Here I report calculated minimum optical phonon frequency, maximum zone-centre phonon frequency without LO shift and mean nearest-neighbour distance for 6 crystals that contain tellurium. All values come from LDA calculations carried out in Quantum ESPRESSO.

\begin{tabular}{lrrrr}
\hline
crystal & structure & min. optical phonon at Γ (cm⁻¹) & max. phonon at Γ, no LO shift (cm⁻¹) & mean nearest-neighbour distance (Å) \\
\hline
Hg4Te3Se & P-43m & 15.27 & 155.66 & 2.71 \\
MgCdTe2 & P4/mmm & 30.79 & 159.11 & 2.95 \\
ZnCdTe2 & R3m & 33.60 & 184.69 & 2.65 \\
MgCd2Te2Se & P3m1 & 26.42 & 251.60 & 2.69 \\
Zn2TeS & P3m1 & 47.44 & 311.09 & 2.37 \\
Mg3TeC & Pm-3m & 117.25 & 532.99 & 2.39 \\
\hline
\end{tabular}

I find the largest mean nearest-neighbour distance for MgCdTe2 and the smallest for Zn2TeS, at 2.95 Å and 2.37 Å respectively. A higher maximum zone-centre phonon frequency without LO shift mostly goes along with a smaller mean nearest-neighbour distance in this set. An exception is found for MgCdTe2 and Hg4Te3Se: the maximum zone-centre phonon frequency without LO shift of MgCdTe2 is higher (159.11 cm⁻¹ against 155.66 cm⁻¹), yet its mean nearest-neighbour distance is larger (2.95 Å against 2.71 Å).